# A table of surface energy and mean nearest-neighbour distance for films that contain hafnium

We calculated the surface energy and mean nearest-neighbour distance of 13 films that contain hafnium with SevenNet-l3i5, using SevenNet 0.13.0, and collected the results in the table below.

```
crystal          crystal structure    film  surface energy (J/m²)  mean nearest-neighbour distance (Å)
HfTaSi(110)                   Fmmm   4.5 Å                    2.1                                2.663
K4HfCS6(010)                  Imm2  17.0 Å                    0.2                                2.390
HfNbCN(11-20)                 P3m1   7.7 Å                    2.4                                2.145
HfSi(100)                     Pnma  13.8 Å                    2.2                                2.580
HfTiNb2C4(010)                C2/m   6.3 Å                    2.8                                2.127
HfTiO4(100)                P-42_1m   7.1 Å                    1.0                                1.919
HfMoN2(11-20)                P-6m2   6.0 Å                    1.7                                2.082
Hf2Ag(001)                  I4/mmm  17.7 Å                    2.1                                2.978
Ba2HfO4(001)                I4/mmm  20.3 Å                    0.5                                2.283
ZrHfN(100)                  Pmn2_1   4.9 Å                    1.5                                2.145
ZrHf2CN2(10-10)              P-3m1   5.6 Å                    2.6                                2.099
ZrHfO4(010)                 P2_1/m   3.6 Å                    0.8                                2.010
HfSnO4(010)                   Cmmm   6.8 Å                    1.0                                2.013
```

The surface energy does not follow the mean nearest-neighbour distance in any clear way. Of all entries, Hf2Ag(001) has the largest mean nearest-neighbour distance (2.978 Å) and HfTiO4(100) the smallest mean nearest-neighbour distance (1.919 Å).